For 15 crystals of space group P3m1 that contain carbon I ran r2SCAN calculations in VASP 6.6.1 to get the lattice parameter a, density and formation energy. The values are in the table. The mean atomic mass is not a result of the calculations. It follows from the formula.

| crystal | a (Å) | density (g/cm³) | mean atomic mass (u) | formation energy (eV/atom) |
|---|---|---|---|---|
| TaNbCr2C2 | 3.0078 | 9.37 | 66.98 | −0.1991 |
| HfSi5Ge3C3 | 3.0744 | 5.22 | 47.74 | 0.1817 |
| TiTa2MoC2 | 3.0761 | 11.06 | 88.29 | −0.6057 |
| WSi2C3 | 3.0959 | 6.82 | 46.01 | 0.0573 |
| Ti3Ta3Al2C4 | 3.1011 | 8.40 | 65.70 | −0.8126 |
| ZrMo2CN2 | 3.1134 | 8.19 | 53.86 | −0.6200 |
| HfTa4NbC6 | 3.1807 | 12.97 | 88.94 | −0.7917 |
| TaSiSnC | 3.1961 | 8.32 | 84.94 | 0.6294 |
| GeSnC2 | 3.2537 | 6.14 | 53.84 | 0.7682 |
| Ta4GeSnC4 | 3.5468 | 10.07 | 96.32 | 0.0804 |
| Ge3C | 3.6108 | 5.54 | 57.48 | 0.5729 |
| SiGeC | 3.6114 | 3.87 | 37.58 | 1.1776 |
| PtSnPb4C4 | 3.6949 | 10.07 | 119.06 | 1.0717 |
| Ge7C | 3.8264 | 5.37 | 65.05 | 0.3540 |
| GeSnC | 3.9375 | 5.37 | 67.78 | 1.5079 |

Crystals with a higher formation energy mostly have a larger lattice parameter a as well, though not in every case. Compare HfSi5Ge3C3 and HfTa4NbC6. The formation energy of HfSi5Ge3C3 is higher (0.1817 eV/atom against −0.7917 eV/atom), and still its lattice parameter a is smaller (3.0744 Å against 3.1807 Å). TaNbCr2C2 and Ti3Ta3Al2C4 likewise do not fit. I get a higher formation energy for TaNbCr2C2 (−0.1991 eV/atom) than for Ti3Ta3Al2C4 (−0.8126 eV/atom), and still the lattice parameter a of TaNbCr2C2 (3.0078 Å) is smaller than that of Ti3Ta3Al2C4 (3.1011 Å).